Crystals that contain titanium and their calculated formation energy and volume per atom

This table holds calculated values of the formation energy and volume per atom for 10 crystals that contain titanium, obtained with MACE-MPA-0 in MACE.

<table>
<tr><th>crystal</th><th>formation energy (eV/atom)</th><th>volume per atom (Å³)</th></tr>
<tr><td>TiCoSi4 (Amm2)</td><td>−0.2746</td><td>12.76</td></tr>
<tr><td>TiTa2C3 (I4/mmm)</td><td>−0.7761</td><td>10.84</td></tr>
<tr><td>Sr3HfTi2O9 (Cmmm)</td><td>−3.3616</td><td>12.91</td></tr>
<tr><td>BaTiTe3 (P6_3/mmc)</td><td>−1.1115</td><td>31.84</td></tr>
<tr><td>SrTi2SnO6 (Fm-3m)</td><td>−2.8306</td><td>12.28</td></tr>
<tr><td>TiSnO4 (F-43m)</td><td>−2.3127</td><td>27.41</td></tr>
<tr><td>CaTiO3 (P4mm)</td><td>−3.2572</td><td>13.06</td></tr>
<tr><td>YTiO3 (P6_3/mmc)</td><td>−3.3318</td><td>12.90</td></tr>
<tr><td>HfTiSn2O6 (I4mm)</td><td>−2.5421</td><td>14.52</td></tr>
<tr><td>TiAl8Pt3 (C222)</td><td>−0.5200</td><td>16.68</td></tr>
</table>

The formation energy is highest for TiCoSi4, at −0.2746 eV/atom, and lowest for Sr3HfTi2O9, at −3.3616 eV/atom. Across the table, the formation energy gives no clear indication of the volume per atom. Of the crystals in the table, 6 contain oxygen. Their mean formation energy is −2.9393 eV/atom, that of the others −0.6705 eV/atom.